### Table of elastic constant C44, elastic constant C13 and bulk modulus for crystals of space group R3m

This table gathers calculated elastic constant C44, elastic constant C13 and bulk modulus for 16 crystals of space group R3m. The calculations were done in UPET 0.3.1 with PET-OMAD-S.

```
crystal       C44 (GPa)  C13 (GPa)  bulk modulus (GPa)
AlGa3InSb5           22      24.83                  47
Al2Ga2InSb5          22      25.46                  48
Bi4Sb3As             26      27.46                  40
Al2Ga5Bi3As4         23      29.48                  50
AlIn4As5             22      31.75                  55
Si3Ge7               38      34.71                  71
Al2Ga5As4P3          35      35.73                  71
ZrZnSb2               1      36.75                  45
ZnCd2HgSe2S2         15      40.70                  58
Zn3Be2TeS4           33      41.61                  74
ScGaAsP               1      48.75                  64
Ga5AsP2N2            44      52.93                  96
AlBP2                60      54.85                 104
AuSbTe2              28      58.46                  65
ZnGeN2               68      82.06                 158
GaBN2               137     112.71                 242
```

Of the crystals in the table, GaBN2 has the highest elastic constant C13, at 112.71 GPa, and AlGa3InSb5 has the lowest elastic constant C13, at 24.83 GPa. On the whole, the elastic constant C13 goes up with the bulk modulus: where the bulk modulus is higher, the elastic constant C13 tends to be higher too. Not every pair fits. Al2Ga5Bi3As4 has a bulk modulus of 50 GPa and ZrZnSb2 one of 45 GPa, so the bulk modulus of Al2Ga5Bi3As4 is higher, but the elastic constant C13 of Al2Ga5Bi3As4 is lower: 29.48 GPa, compared with 36.75 GPa for ZrZnSb2.